The table holds calculated formation energy, volume per atom and lattice parameter b of 17 crystals of space group P2/m that contain selenium. Method: r2SCAN+rVV10. Program: VASP 6.6.1. The mean atomic mass is not a calculated result. It follows from the formula.

| crystal | formation energy (eV/atom) | mean atomic mass (u) | volume per atom (Å³) | b (Å) |
|---|---|---|---|---|
| Sb4Te3Se3 | -0.1891 | 111 | 30.18 | 4.16 |
| ReSnSe4 | -0.2559 | 103 | 23.63 | 3.70 |
| PtWSe4 | -0.2569 | 116 | 21.91 | 3.55 |
| Sb4Se3S3 | -0.2847 | 82 | 25.79 | 3.96 |
| PdMoSe4 | -0.3061 | 86 | 21.15 | 3.51 |
| PtMoSe4 | -0.3260 | 101 | 21.48 | 3.55 |
| MoSnSe4 | -0.3826 | 88 | 23.78 | 3.59 |
| PtSnSe4 | -0.4593 | 105 | 23.83 | 3.79 |
| PtSnSe2S2 | -0.5271 | 89 | 22.69 | 3.70 |
| TaPtSe4 | -0.5641 | 115 | 22.91 | 3.65 |
| NbPtSe4 | -0.5713 | 101 | 22.68 | 3.65 |
| HfPt2SnSe8 | -0.6815 | 110 | 23.82 | 3.76 |
| HfPdSe4 | -0.8618 | 100 | 23.23 | 3.74 |
| ZrCrSe4 | -1.0642 | 77 | 22.85 | 3.68 |
| ZrVSe4 | -1.1569 | 76 | 22.97 | 3.61 |
| ZrTiSe4 | -1.4234 | 76 | 23.93 | 3.68 |
| ZrHfSe4 | -1.5647 | 98 | 25.45 | 3.77 |

- The lattice parameter b is largest for Sb4Te3Se3 (4.16 Å) and smallest for PdMoSe4 (3.51 Å).
- A larger volume per atom mostly goes with a larger lattice parameter b.
- Compare MoSnSe4 and PtSnSe2S2. For MoSnSe4, the volume per atom is 23.78 Å³, for PtSnSe2S2 it is 22.69 Å³. So the volume per atom of MoSnSe4 is larger. But the lattice parameter b of MoSnSe4, 3.59 Å, is smaller than that of PtSnSe2S2, 3.70 Å.
- Of the crystals in the table, 3 contain molybdenum. Mean lattice parameter b of this group: 3.55 Å. Mean lattice parameter b of the others: 3.74 Å.